I ran PBE calculations in CP2K for 9 crystals that contain cadmium, and the table below gives the volume per atom, band gap and density that came out of them. I included the mean atomic mass, though it comes from the formula alone and not from the calculations.

```
crystal            volume per atom (Å³)  band gap (eV)  mean atomic mass (u)  density (g/cm³)
CdW6PbSe6 (P-6)                  23.133          0.000                 135.5            9.724
AlCd3Ni3As (Pmm2)                16.239          0.000                  76.9            7.864
Al4CdCo (Pmma)                   16.628          0.000                  46.5            4.648
Cd3AsP (Cmme)                    25.903          0.000                  88.6            5.681
Cd3HgSe2S2 (Pm)                  28.356          0.231                  95.0            5.562
Cd4Te3Se (P3m1)                  35.120          0.299                 113.9            5.387
ZnCdSe2 (P3m1)                   26.872          0.589                  83.9            5.187
CdPb2SeS2 (P3m1)                 26.195          0.628                 111.7            7.078
MgCdSn2S4 (Amm2)                 28.882          1.673                  62.8            3.611
```

Averaged over the 3 crystals that contain sulfur, the band gap is 0.844 eV, compared with 0.148 eV for the rest. The band gap and the volume per atom broadly go together here, so that a larger band gap usually comes with a larger volume per atom. Not every pair fits, though. CdPb2SeS2 has a band gap of 0.628 eV and Cd3HgSe2S2 one of 0.231 eV, so CdPb2SeS2 is the one with the larger band gap, and still its volume per atom of 26.195 Å³ is smaller than the 28.356 Å³ of Cd3HgSe2S2.

PBE usually gives volumes slightly larger than measured, and so densities that are slightly too low.